This table collects calculated elastic constant C33, minimum optical phonon frequency and bulk modulus for 6 crystals that contain yttrium. The method throughout is PBEsol, and the program is VASP.

```
crystal,C33 (GPa),min. optical phonon at Γ (cm⁻¹),bulk modulus (GPa)
YAl4N5 (I4/m),325,-150,220.85
Y2InN3 (P-3m1),311,96,171.76
YAsO4 (I4_1/a),225,149,156.33
YScO3 (R-3),216,132,163.98
YZn5 (P6/mmm),186,62,93.50
LiYS2 (R-3m),78,165,52.56
```

The elastic constant C33 and the bulk modulus tend to go together here. Where the elastic constant C33 is higher, the bulk modulus is mostly higher as well. Compare YAsO4 with YScO3: the elastic constant C33 of YAsO4 is higher (225 GPa against 216 GPa), while its bulk modulus is lower (156.33 GPa against 163.98 GPa). This runs against the tendency. The highest bulk modulus in the table belongs to YAl4N5 (220.85 GPa). The lowest bulk modulus belongs to LiYS2 (52.56 GPa). The frequencies in this table follow the common convention that imaginary values are printed with a minus sign. Whenever one appears, the structure it belongs to is not stable in this form.